**Mean nearest-neighbour distance and minimum optical phonon frequency for a set of crystals of two elements**

Given below are mean nearest-neighbour distance and minimum optical phonon frequency of 12 crystals of two elements, as calculated with PET-MAD-S 1.6 using UPET 0.3.1. The mean atomic mass is given by the chemical formula alone and was not calculated.

```
crystal	structure	mean atomic mass (u)	mean nearest-neighbour distance (Å)	min. optical phonon at Γ (cm⁻¹)
SiC	Pmm2	20.05	1.83	203.50
OsP2	Pnnm	84.06	2.28	142.60
Nb3W5	Im-3m	149.74	2.79	116.22
GeTe	R3m	100.11	2.83	111.82
RuC2	Pmmn	41.70	1.68	110.53
Si3Ge	P2/m	39.22	2.36	87.59
Ga13C2	R-3m	62.03	2.14	72.99
InPd5	R32	107.82	2.79	72.21
BeCd2	Amm2	77.94	2.57	32.21
Tl4C3	R-3m	121.94	2.32	27.29
TeS2	P4_32_12	63.91	2.41	21.76
Pd2Pb	P6_3/mmc	140.01	2.86	-63.81
```

Pd2Pb has the largest mean nearest-neighbour distance in the table, at 2.86 Å. RuC2 has the smallest, at 1.68 Å. A tendency is seen: as the mean atomic mass rises, the mean nearest-neighbour distance mostly rises with it. The trend is not followed by Tl4C3 and BeCd2. The mean atomic mass of Tl4C3 is higher (121.94 u, against 77.94 u for BeCd2), while the mean nearest-neighbour distance of Tl4C3, at 2.32 Å, is smaller than the 2.57 Å of BeCd2.

In the phonon table, an imaginary frequency is listed as a negative value. Such a mode means that the structure is unstable as given.